Crystals that contain selenium: calculated density and elastic constant C33

The table below contains 12 crystals that contain selenium, together with their density and elastic constant C33 as calculated in GPAW with r2SCAN+D3(BJ).

```
crystal     structure  density (g/cm³)  C33 (GPa)
In2TeSe          P3m1            5.597      31.03
PtSe2       CdI2 type            9.408      24.89
HfSeS            P3m1            6.785      36.69
ZnHgSe2        P6_3mc            6.897     107.74
SiSe2           I-42d            4.055      47.08
CdSe         P6_3/mmc            5.899      75.52
Zn3HgSe2S2       P3m1            5.763     129.02
Ga2TeSe          P3m1            5.243      29.94
Na2Ag2TeSe       P4mm            5.649      64.77
SnSe2       CdI2 type            5.829      28.50
SnSeS           P-3m1            5.192      29.02
TiSe2       CdI2 type            5.255      42.85
```

Within this table, the elastic constant C33 and the density appear to be unrelated. The highest elastic constant C33 in the table belongs to Zn3HgSe2S2, at 129.02 GPa, and the lowest to PtSe2, at 24.89 GPa.